Point defects in crystals that contain silicon: calculated defect formation energy and outward shift of the neighbours

Calculations with the unnamed code at the PBE level yielded the defect formation energy and outward shift of the neighbours reported below for 9 point defects in crystals that contain silicon.

```
crystal      crystal structure                                                       defect  defect formation energy (eV)  mean outward shift of neighbours (Å)
Si10GeC                     Cm                  Si vacancy (site 9 of 10), cell of 35 atoms                         2.970                                 -0.28
SiGe11                    P3m1           Si-on-Ge antisite (site 8 of 11), cell of 48 atoms                         0.102                                 -0.04
Ti2IrMoSi4                  Pm                          Ir-on-Mo antisite, cell of 32 atoms                        -0.532                                 -0.05
Sr3CaSi8                   R32                   Si vacancy (site 1 of 2), cell of 23 atoms                         1.096                                 -0.09
Si3Ge10Sn3                Imm2  Si-on-Sn antisite (next to 2 Ge and 2 Si), cell of 32 atoms                         0.122                                 -0.16
SiO2                    P3_221                                  O vacancy, cell of 26 atoms                         5.287                                 -0.33
V2Mo8Si3Ge3                 C2  Ge-on-Si antisite (next to 2 Ge and 8 Mo), cell of 32 atoms                         0.816                                  0.03
Si3Ge2                    Imm2                   Ge vacancy (site 4 of 4), cell of 29 atoms                         3.026                                 -0.23
MoSi3C4                     Cm             C-on-Si antisite (site 5 of 6), cell of 32 atoms                         4.234                                 -0.20
```

Across the table, the outward shift of the neighbours generally runs opposite to the defect formation energy: where the defect formation energy is higher, the outward shift of the neighbours is usually smaller. For the Ge-on-Si antisite in V2Mo8Si3Ge3 and the Ir-on-Mo antisite in Ti2IrMoSi4 the tendency does not hold. With 0.816 eV, the defect formation energy of the Ge-on-Si antisite in V2Mo8Si3Ge3 is higher than the -0.532 eV of the Ir-on-Mo antisite in Ti2IrMoSi4, yet its outward shift of the neighbours, 0.03 Å, is larger than -0.05 Å. Another case of this kind is the C-on-Si antisite in MoSi3C4, whose defect formation energy of 4.234 eV exceeds the 2.970 eV of the Si vacancy in Si10GeC, yet whose outward shift of the neighbours of -0.20 Å is larger than the corresponding -0.28 Å. Averaged over the 3 crystals that contain molybdenum, the outward shift of the neighbours is -0.07 Å, compared with -0.19 Å for the others. Defect energies are for neutral defects and for atoms exchanged with the pure elements.